Minimum direct gap and lattice parameter a computed for crystals of space group P3m1 that contain selenium

What follows are calculated minimum direct gap and lattice parameter a for 10 crystals of space group P3m1 that contain selenium. I did the calculations in VASP 6.6.1 at the HSE06 level.

| crystal | minimum direct gap (eV) | a (Å) |
|---|---|---|
| MgZnPbSe3 | 2.11 | 4.19 |
| ZnCdPbSe3 | 2.07 | 4.24 |
| AlAgSe2 | 2.01 | 3.72 |
| ZnSnPbSe3 | 1.71 | 4.05 |
| Cd3Se2S | 1.57 | 4.28 |
| ZnBePbSe3 | 1.54 | 3.93 |
| HgPbSeS | 1.33 | 4.23 |
| ZnHgSeS | 1.23 | 4.10 |
| CdHgSeS | 0.78 | 4.27 |
| MgSnPbSe3 | 0.66 | 4.16 |

In this table, lattice parameter a does not follow minimum direct gap in any consistent direction. The lattice parameter a ranges from 3.72 Å for AlAgSe2 up to 4.28 Å for Cd3Se2S.